### Crystals of space group R3 that contain oxygen: calculated elastic constant C13, shear modulus and elastic constant C44

For this exercise we took 8 crystals of space group R3 that contain oxygen and calculated their elastic constant C13, shear modulus and elastic constant C44 with MACE-MPA-0, using MACE. The results are in the table. Whether all of these crystals can be made was not something these calculations revealed. Some of them are found only on paper.

| crystal | C13 (GPa) | shear modulus (GPa) | C44 (GPa) |
|---|---|---|---|
| MgTeO | 44.1 | 11 | 16 |
| NaTaNbAgO6 | 35.9 | 29 | 17 |
| ScTi2FeO6 | 122.9 | 46 | 38 |
| AlGaBi2O6 | 37.7 | 49 | 41 |
| Cu4SiGeSn2O12 | 130.2 | 56 | 45 |
| Mn2CdSnO6 | 104.7 | 47 | 48 |
| LaScFeBiO6 | 66.2 | 53 | 52 |
| YScIn2O6 | 102.0 | 62 | 61 |

The shear modulus and the elastic constant C44 tended to move together. Crystals whose shear modulus was higher mostly had an elastic constant C44 that was higher. Not all crystals followed this. Compared with Mn2CdSnO6, AlGaBi2O6 had a higher shear modulus, 49 GPa against 47 GPa, and still a lower elastic constant C44, 41 GPa against 48 GPa. The shear modulus was highest for YScIn2O6 at 62 GPa and lowest for MgTeO at 11 GPa.